## Distance to the site's neighbours, change in volume per atom and gap between filled and empty levels of titanium-doped crystals, calculated values

The following table holds 12 titanium-doped crystals together with their distance to the site's neighbours, change in volume per atom and gap between filled and empty levels, all calculated by me with r2SCAN+D3(BJ)-ATM in the unnamed plane-wave code.

| crystal | crystal structure | defect | mean distance to neighbours (Å) | change in volume (%) | gap between filled and empty levels (eV) |
|---|---|---|---|---|---|
| Na3VO4 | I-42m | Ti-doped, cell of 32 atoms | 1.8133 | 1.35 | 0.189 |
| MgO | rock salt | Ti-doped, cell of 54 atoms | 2.1535 | 0.71 | 0.000 |
| LaVO4 | P2_1/c | Ti-doped, cell of 24 atoms | 1.8252 | 1.16 | 0.900 |
| SrBi2O6 | P-31m | Ti-doped, cell of 27 atoms | 1.9702 | -2.28 | 0.000 |
| ScPdSb | half-Heusler | Ti-doped, cell of 24 atoms | 2.6757 | -0.88 | 0.000 |
| ZnS | wurtzite | Ti-doped, cell of 36 atoms | 2.4313 | 1.08 | 0.791 |
| ZnWO4 | P2/c | Ti-doped, cell of 24 atoms | 1.9757 | -0.65 | 0.000 |
| SrMoO4 | I4_1/a | Ti-doped, cell of 24 atoms | 1.8341 | 0.48 | 0.642 |
| SnO2 | P4_2/mnm | Ti-doped, cell of 24 atoms | 1.9821 | -1.68 | 2.382 |
| GaCuSe2 | I-42d | Ti-doped, cell of 32 atoms | 2.4754 | 0.55 | 0.396 |
| Al4Bi2O9 | Pbam | Ti-doped, cell of 30 atoms | 1.9762 | -1.15 | 0.997 |
| VCu3S4 | P-43m | Ti-doped, cell of 32 atoms | 2.2726 | 1.13 | 0.000 |

Among these crystals, the change in volume per atom of Ti-doped Na3VO4 is largest, at 1.35 %, while that of Ti-doped SrBi2O6 is smallest, at -2.28 %. Knowing the change in volume per atom of a crystal in this table tells me little about its distance to the site's neighbours. I average the change in volume per atom separately: 1.21 % for the 3 crystals that contain vanadium, and -0.42 % for the rest.